For 10 crystals of space group R-3m, the table gives volume per atom and density. Everything in it was computed with PBE+D3(BJ) in Quantum ESPRESSO.

```
crystal   volume per atom (Å³)  density (g/cm³)
Bi3Se4                    28.2             7.94
NaInSe2                   23.6             5.20
Ca2O                      20.9             2.54
Sb8Te9                    31.3             6.63
As8Te9                    26.1             6.55
Sb2Te3                    31.4             6.62
Bi4Se3                    29.7             8.58
In2Te3                    29.8             6.82
Al2Te2Se                  24.6             5.25
Bi2Te3                    33.4             7.96
```

At the top end for density is Bi4Se3 with 8.58 g/cm³. At the bottom is Ca2O with 2.54 g/cm³. There is a general tendency for the density to be higher where the volume per atom is larger, with some exceptions. Sb2Te3 and Bi3Se4 go against it. The volume per atom of Sb2Te3 is larger than that of Bi3Se4 (31.4 Å³ and 28.2 Å³), but the density of Sb2Te3 is lower: 6.62 g/cm³ compared with 7.94 g/cm³. Sb8Te9 also goes against the trend when compared with Bi4Se3. Its volume per atom is larger at 31.3 Å³ against 29.7 Å³, while its density is lower at 6.63 g/cm³ against 8.58 g/cm³. Keep in mind that density is just mean atomic mass over volume per atom. If you use u and Å³, a factor of 1.6605 turns the result into g/cm³. For the 3 crystals that contain bismuth, the mean density is 8.16 g/cm³. For all the others it is 5.66 g/cm³.